This entry covers 16 crystals that contain titanium. Their net spin moments per atom were calculated with r2SCAN+rVV10, using VASP 6.6.1. Before these calculations, each structure had been relaxed with PBEsol. The column of mean atomic mass comes from the formula, not from the calculations.

| crystal | structure | mean atomic mass (u) | net moment per atom (μB) |
|---|---|---|---|
| TiNbCo4 | Pmma | 62.8 | 0.859 |
| TiCl2 | fluorite | 39.6 | 0.667 |
| TiF2 | fluorite | 28.6 | 0.667 |
| TiCo2Sn | Heusler | 71.1 | 0.500 |
| TiCo | CsCl type | 53.4 | 0.449 |
| Ti2CrCN2 | P-3m1 | 31.3 | 0.412 |
| HfTi2WO8 | Cmm2 | 48.8 | 0.167 |
| SrTi2B2O7 | R32 | 26.4 | 0.167 |
| Zr2TiWO8 | Pm | 45.2 | 0.167 |
| TiNi2W | P4/mmm | 87.3 | 0.157 |
| TiCoNiCu | P4mm | 57.3 | 0.136 |
| TiTaO4 | Cmmm | 48.8 | 0.133 |
| SrCaTiRuO6 | Pmmm | 37.3 | 0.088 |
| Hf2TiVO8 | Cm | 48.6 | 0.083 |
| TiNbPb2O6 | P4/mmm | 65.1 | 0.070 |
| TiCrCN | Cm | 31.5 | 0.000 |

In this set, the net spin moment per atom does not follow the mean atomic mass in any clear way. The mean atomic mass hardly separates Ti2CrCN2 (31.3 u) from TiCrCN (31.5 u). The net spin moment per atom does, with 0.412 μB against 0.000 μB. The mean net spin moment per atom is 0.125 μB for the 7 crystals that contain oxygen. It is 0.427 μB for the remaining ones. TiNbCo4 has the largest net spin moment per atom in the table, at 0.859 μB. TiCrCN has the smallest, at 0.000 μB.